### Table of estimated Vickers hardness, transverse speed of sound, volume per atom and longitudinal speed of sound for crystals of space group P-43m

This table gives calculated values of the estimated Vickers hardness, transverse speed of sound, volume per atom and longitudinal speed of sound for 15 crystals of space group P-43m, obtained with MACE-MPA-0+D3(BJ) in MACE 0.3.16.

| crystal | estimated Vickers hardness (GPa) | transverse speed of sound (km/s) | volume per atom (Å³) | longitudinal speed of sound (km/s) |
|---|---|---|---|---|
| Al4Sb3As | 4 | 2.55 | 27.16 | 4.895 |
| SiGe3C4 | 18 | 4.73 | 11.68 | 7.980 |
| SiSn3C4 | 10 | 3.26 | 14.50 | 6.481 |
| In4Sb3P | 3 | 1.78 | 32.30 | 3.606 |
| In4SbP3 | 4 | 2.16 | 27.96 | 4.355 |
| In4PN3 | 5 | 2.40 | 17.59 | 5.088 |
| Al4As3P | 6 | 3.31 | 22.05 | 6.463 |
| Al4AsN3 | 8 | 3.66 | 12.60 | 7.845 |
| GaB3N4 | 30 | 6.59 | 7.06 | 11.151 |
| Si3SnC4 | 17 | 5.04 | 11.50 | 8.632 |
| Al4AsP3 | 6 | 3.91 | 20.73 | 7.531 |
| GaIn3Sb4 | 3 | 1.82 | 33.14 | 3.578 |
| Ga3InSb4 | 3 | 2.01 | 30.20 | 3.822 |
| Si3GeC4 | 22 | 6.10 | 10.72 | 10.137 |
| In4As3P | 3 | 2.05 | 27.96 | 4.150 |

The transverse speed of sound is highest for GaB3N4 (6.59 km/s) and lowest for In4Sb3P (1.78 km/s). With some exceptions, the crystals with higher transverse speeds of sound are also those with higher longitudinal speeds of sound. The tendency does not hold for Al4Sb3As and In4PN3. The transverse speed of sound of Al4Sb3As, 2.55 km/s, is higher than that of In4PN3, 2.40 km/s, but its longitudinal speed of sound, 4.895 km/s, is lower than the 5.088 km/s of In4PN3. Averaged over the 6 crystals that contain indium, the transverse speed of sound is 2.04 km/s, compared with 4.35 km/s for the rest.